For this exercise we take 10 crystals of three elements and tabulate their Young's modulus, elastic constant C11 and volume per atom, values that were calculated with MACE-MPA-0+D3(BJ) using MACE 0.3.16.

| crystal | Young's modulus (GPa) | C11 (GPa) | volume per atom (Å³) |
|---|---|---|---|
| SiC5N8 (R-3m) | 385.8 | 662.07 | 6.6 |
| ZrHfO4 (I-4m2) | 99.8 | 290.09 | 14.4 |
| GaBiO3 (cubic perovskite) | 221.9 | 284.99 | 11.7 |
| ZrGeO4 (I-4m2) | 145.6 | 268.54 | 12.8 |
| MgSiO3 (R-3c) | 146.2 | 258.52 | 10.6 |
| Zn3CdO4 (P-43m) | 85.5 | 143.05 | 13.1 |
| GaInSe2 (P-6m2) | 44.7 | 75.94 | 27.0 |
| Sb4Te3S3 (R3m) | 48.3 | 73.41 | 27.5 |
| Hg3SeS2 (P3m1) | 31.3 | 71.44 | 27.3 |
| LiAgCl2 (P4/mmm) | 33.9 | 55.60 | 19.5 |

If we order the crystals by elastic constant C11, the Young's modulus mostly increases along the list, so a higher elastic constant C11 tends to come with a higher Young's modulus. A case that runs against it is ZrHfO4, whose elastic constant C11 of 290.09 GPa exceeds the 258.52 GPa of MgSiO3, while its Young's modulus of 99.8 GPa is lower than the value for MgSiO3, 146.2 GPa.